Young's modulus, longitudinal speed of sound and Debye temperature computed for a set of crystals that contain cadmium

For 8 crystals that contain cadmium, the Young's modulus, longitudinal speed of sound and Debye temperature were calculated with r2SCAN+D4 in VASP 6.6.1 and are given in the table. Whether all of these crystals can be made is not shown by the calculations. Some exist only on paper.

```
crystal      structure  Young's modulus (GPa)  longitudinal speed of sound (km/s)  elastic Debye temperature (K)
KCdSb           P4/nmm                     36                                 3.1                            179
CsCdSb          P4/nmm                     25                                 2.5                            133
Mg3CdTe3S         Pmm2                     41                                 4.0                            207
CaCd         CsCl type                     55                                 3.8                            239
MgCdHg2Te3S         Pm                     37                                 3.2                            157
CdS          rock salt                     97                                 4.8                            306
CdHg3Te3S         Pmm2                     36                                 2.9                            141
Cd2SeS          P4/mmm                     97                                 4.4                            287
```

In general, the Debye temperature is higher where the longitudinal speed of sound is higher. The tendency does not hold for Mg3CdTe3S and CaCd. Although Mg3CdTe3S has a higher longitudinal speed of sound, 4.0 km/s against 3.8 km/s, its Debye temperature of 207 K is lower than the 239 K of CaCd.